Crystals of space group R3 compared by volume per atom, formation energy and minimum optical phonon frequency

Calculations with r2SCAN in the unnamed plane-wave code give the volume per atom, formation energy and minimum optical phonon frequency of 12 crystals of space group R3, collected in the table below. The mean atomic mass is not a result of the calculations. It follows directly from the chemical formula.

| crystal | volume per atom (Å³) | formation energy (eV/atom) | mean atomic mass (u) | min. optical phonon at Γ (cm⁻¹) |
|---|---|---|---|---|
| Mg2SiSnO6 | 9.946 | −2.60 | 29.1 | 203.3 |
| Mg2GeSnO6 | 10.282 | −2.28 | 33.6 | 175.8 |
| Si11Sn | 21.162 | 0.06 | 35.6 | 90.1 |
| ZrTiZn2O6 | 10.935 | −2.71 | 36.6 | 106.6 |
| Cd2SiGeO6 | 10.828 | −1.92 | 42.2 | 117.8 |
| Mg2GeSnS6 | 20.051 | −0.85 | 43.2 | 93.2 |
| ZnIn2SnO6 | 12.052 | −1.77 | 51.0 | 113.3 |
| LiTa2AgO6 | 11.546 | −2.56 | 57.3 | 77.3 |
| Mg2TiGeSe6 | 22.583 | −0.93 | 64.3 | 63.2 |
| Ru4Si3Ge | 13.341 | −0.55 | 70.1 | 153.1 |
| Mg2GeSnSe6 | 23.571 | −0.68 | 71.4 | 69.5 |
| LiTa2AgSe6 | 22.754 | −0.71 | 95.1 | 53.1 |

Looking at minimum optical phonon frequency alone, Mg2SiSnO6 leads with 203.3 cm⁻¹, and LiTa2AgSe6 trails with 53.1 cm⁻¹. By and large, the higher the minimum optical phonon frequency, the smaller the volume per atom. Ru4Si3Ge and ZrTiZn2O6 go against this tendency. Ru4Si3Ge has the higher minimum optical phonon frequency (153.1 cm⁻¹ against 106.6 cm⁻¹), yet its volume per atom is larger than that of ZrTiZn2O6: 13.341 Å³ compared with 10.935 Å³. On average, the minimum optical phonon frequency comes to 61.9 cm⁻¹ for the 3 crystals that contain selenium, and to 125.6 cm⁻¹ for the rest.